**Data set: formation energy and volume per atom of crystals that contain platinum**

Here we report the formation energy and volume per atom for 7 crystals that contain platinum, all calculated with MACE-MPA-0 using MACE.

```
crystal      structure  formation energy (eV/atom)  volume per atom (Å³)
PtSnSe           P2_13                      −0.539                  21.6
CaZn5CdPt5        P3m1                      −0.437                  17.9
NiPd4Pt3Si8         Pm                      −0.600                  14.6
CuPt          I4_1/amd                      −0.115                  13.9
Ni3PtSi2Ge2       Amm2                      −0.316                  13.2
FeNi2Pt        Heusler                      −0.040                  12.7
MnCo5Pt2        I4/mmm                      −0.082                  12.5
```

The formation energy and the volume per atom tend to move in opposite directions: a higher formation energy usually comes with a smaller volume per atom. Compare PtSnSe with NiPd4Pt3Si8: PtSnSe has a higher formation energy (−0.539 eV/atom against −0.600 eV/atom), and still its volume per atom is larger (21.6 Å³ against 14.6 Å³).